## Computed minimum optical phonon frequency, maximum zone-centre phonon frequency without LO shift and volume per atom for crystals of four elements

The table lists minimum optical phonon frequency, maximum zone-centre phonon frequency without LO shift and volume per atom for 7 crystals of four elements, calculated with LDA in GPAW.

| crystal | structure | min. optical phonon at Γ (cm⁻¹) | max. phonon at Γ, no LO shift (cm⁻¹) | volume per atom (Å³) |
|---|---|---|---|---|
| GaIn2SbAs2 | I-4m2 | 40.4 | 239 | 27.350 |
| GaTlAsP | Pmm2 | 50.1 | 330 | 24.181 |
| Al2GaSbAs2 | P3m1 | 49.0 | 370 | 24.286 |
| BeGaAgS3 | P-1 | 41.2 | 636 | 18.834 |
| AlGaPN | P3m1 | 112.4 | 684 | 15.212 |
| ScTaPb2O6 | P4/mmm | -143.3 | 780 | 12.875 |
| CaYGeH | P-6m2 | -98.7 | 1283 | 20.844 |

Of all entries, GaIn2SbAs2 shows the largest volume per atom (27.350 Å³) and ScTaPb2O6 the smallest (12.875 Å³). A larger volume per atom generally goes with a lower maximum zone-centre phonon frequency without LO shift, though not in every case. CaYGeH and AlGaPN go against this tendency. CaYGeH has the larger volume per atom (20.844 Å³ against 15.212 Å³), yet its maximum zone-centre phonon frequency without LO shift is higher: 1283 cm⁻¹ against 684 cm⁻¹. Averaged over the 3 crystals that contain arsenic, volume per atom is 25.272 Å³. Over the remaining crystals it is 16.941 Å³. Read a negative number in the phonon table as an imaginary frequency. A mode of this kind shows that the structure is not stable in this arrangement.